For 12 manganese-doped crystals, the maximum gap near the Fermi level and maximum atomic spin moment were calculated with HSE06 in VASP 6.6.1 and collected in the table below. The crystal structures had been relaxed with r2SCAN before these calculations.

| crystal | crystal structure | defect | max. gap near the Fermi level (eV) | max. spin moment of an atom (μB) |
|---|---|---|---|---|
| BaSi2 | Pnma | Mn-doped, cell of 24 atoms | 0.5 | 4.230 |
| GaSb | zinc blende | Mn-doped, cell of 32 atoms | 0.6 | 4.324 |
| CuSbS2 | Pnma | Mn-doped, cell of 32 atoms | 1.2 | 4.407 |
| Cu2AgPS4 | I-42m | Mn-doped, cell of 32 atoms | 1.7 | 3.948 |
| BiFeO3 | R3c | Mn-doped, cell of 30 atoms | 1.8 | 4.138 |
| GaN | zinc blende | Mn-doped, cell of 32 atoms | 1.8 | 3.966 |
| SnO2 | P4_2/mnm | Mn-doped, cell of 24 atoms | 2.5 | 3.021 |
| MgZnCd2S4 | P3m1 | Mn-doped, cell of 32 atoms | 2.6 | 4.489 |
| SrTiO3 | cubic perovskite | Mn-doped, cell of 40 atoms | 2.7 | 2.883 |
| ScVO4 | I4_1/a | Mn-doped, cell of 24 atoms | 3.1 | 1.850 |
| ZnS | P6_3mc | Mn-doped, cell of 36 atoms | 3.2 | 4.441 |
| MgGeO3 | R-3 | Mn-doped, cell of 40 atoms | 3.9 | 4.562 |

Of all entries, Mn-doped MgGeO3 had the largest maximum gap near the Fermi level, at 3.9 eV, and Mn-doped BaSi2 the smallest, at 0.5 eV. The maximum atomic spin moment and the maximum gap near the Fermi level showed no clear relation in this table. The 5 crystals that contain oxygen had a mean maximum gap near the Fermi level of 2.8 eV, the others one of 1.7 eV. With almost equal maximum atomic spin moments, 4.407 μB for Mn-doped CuSbS2 and 4.489 μB for Mn-doped MgZnCd2S4, the two crystals still differed clearly in maximum gap near the Fermi level: 1.2 eV against 2.6 eV.